The table lists volume per atom, density and bulk modulus for 16 crystals that contain gold, calculated with PBEsol in VASP 6.6.1.

```
crystal                volume per atom (Å³)  density (g/cm³)  bulk modulus (GPa)
ScAuGe (half-Heusler)                 19.86              8.8               109.2
Ta3Au (Pm-3n)                         17.34             17.7               220.9
Ti2CuAu (P4mm)                        15.12              9.8               154.8
K2AuP (Cmcm)                          27.34              4.6                25.1
NiAu3 (Cu3Au type)                    15.38             17.5               184.0
CsAu3S2 (P-3m1)                       28.53              7.6                12.0
Ba2AuP (Heusler)                      28.90              7.2                44.0
AuS (wurtzite)                        21.28              8.9                84.8
RbK2Au3Sb2 (R3m)                      30.55              6.8                21.4
Na6AgAuO2 (Fm-3m)                     19.12              4.1                32.6
ZnAlAu (half-Heusler)                 17.92              8.9               106.7
AgAuTe (Cmcm)                         24.55              9.8                42.0
Rb4KNaAu2O2 (P4/mmm)                  29.59              4.7                19.9
K4AgAuSb2 (C2/m)                      32.88              4.4                19.6
AgAu3 (Cu3Au type)                    16.85             17.2               160.8
In2AuSn2 (Fmm2)                       23.93              9.2                56.3
```

K4AgAuSb2 has the largest volume per atom in the table (32.88 Å³), Ti2CuAu the smallest (15.12 Å³). Crystals with a larger volume per atom mostly have a lower bulk modulus.

Compare Ta3Au and Ti2CuAu: volume per atom 17.34 Å³ against 15.12 Å³, bulk modulus 220.9 GPa against 154.8 GPa. Here the larger volume per atom comes with a bulk modulus that is higher. Of the crystals listed, 4 contain potassium. Their mean volume per atom is 30.09 Å³, against 20.73 Å³ for the others.